Calculated volume per atom, lattice parameter b and band gap of crystals of space group Pc that contain tellurium

Listed below are 7 crystals of space group Pc that contain tellurium, each with its volume per atom, lattice parameter b and band gap as calculated with HSE06 in VASP.

| crystal | volume per atom (Å³) | b (Å) | band gap (eV) |
|---|---|---|---|
| Ga2Cu2Te3S | 25.156 | 8.34 | 1.0 |
| AlGaCu2Te4 | 27.636 | 8.58 | 1.5 |
| Li2AlGaTe4 | 29.934 | 9.00 | 2.6 |
| AlGaAg2Te4 | 30.834 | 9.03 | 1.5 |
| InAgTeSe | 31.170 | 8.98 | 0.7 |
| SnPbTeSe | 32.314 | 8.65 | 0.8 |
| Na2AlGaTe4 | 34.115 | 10.06 | 2.6 |

At the top of the range in lattice parameter b stands Na2AlGaTe4 with 10.06 Å, while Ga2Cu2Te3S, with 8.34 Å, sits at the bottom. As a rule, the volume per atom tends to be larger where the lattice parameter b is larger. One exception is Li2AlGaTe4: its lattice parameter b is larger than that of SnPbTeSe (9.00 Å against 8.65 Å), yet its volume per atom, 29.934 Å³, is smaller than that of SnPbTeSe, 32.314 Å³.